For 13 phosphorus-doped crystals, the distance to the site's neighbours and change in volume per atom given here were obtained from calculations with PBE, performed in VASP 6.6.1.

| crystal | crystal structure | defect | mean distance to neighbours (Å) | change in volume (%) |
|---|---|---|---|---|
| PdPtTe2Se2 | Pm | P-doped, cell of 24 atoms | 2.397 | −1.54 |
| Cd2SeS | R3m | P-doped, cell of 28 atoms | 2.522 | −0.94 |
| Al2SbAs | P3m1 | P-doped, cell of 36 atoms | 2.459 | −0.67 |
| Si | Cmcm | P-doped, cell of 36 atoms | 2.355 | −0.47 |
| SbAs2Te3 | P3m1 | P-doped, cell of 36 atoms | 2.922 | −0.21 |
| Zn3CdSe2S2 | P3m1 | P-doped, cell of 32 atoms | 2.337 | −0.04 |
| Cd4SeS3 | R3m | P-doped, cell of 32 atoms | 2.536 | 0.06 |
| MgHgS2 | R3m | P-doped, cell of 28 atoms | 2.497 | 0.28 |
| Al2CS | R3m | P-doped, −2% biaxial strain in the (0001) plane, cell of 28 atoms | 2.295 | 0.87 |
| S | P3_221 | P-doped, cell of 27 atoms | 2.124 | 2.63 |
| Ti2CS | P6_3/mmc | P-doped, cell of 32 atoms | 2.345 | 3.13 |
| Zn5CdO6 | P3m1 | P-doped, cell of 36 atoms | 2.294 | 3.18 |
| BaTi2As2O | P4/mmm | P-doped, cell of 24 atoms | 2.288 | 3.98 |

Of all the entries, P-doped BaTi2As2O shows the largest change in volume per atom (3.98 %), while P-doped PdPtTe2Se2 shows the smallest change in volume per atom (−1.54 %). In general, the distance to the site's neighbours tends to be smaller where the change in volume per atom is larger. A counterexample is provided by P-doped SbAs2Te3 and P-doped PdPtTe2Se2. With a change in volume per atom of −0.21 %, P-doped SbAs2Te3 exceeds the −1.54 % of P-doped PdPtTe2Se2 in this respect, yet its distance to the site's neighbours is larger: 2.922 Å, as opposed to 2.397 Å for P-doped PdPtTe2Se2. A further exception is found for P-doped Cd4SeS3 and P-doped Al2SbAs: P-doped Cd4SeS3 has the larger change in volume per atom of the two (0.06 % against −0.67 %), yet its distance to the site's neighbours of 2.536 Å is larger than that of P-doped Al2SbAs (2.459 Å). On average, the change in volume per atom is −0.61 % for the 4 crystals that contain selenium and 1.41 % for the others.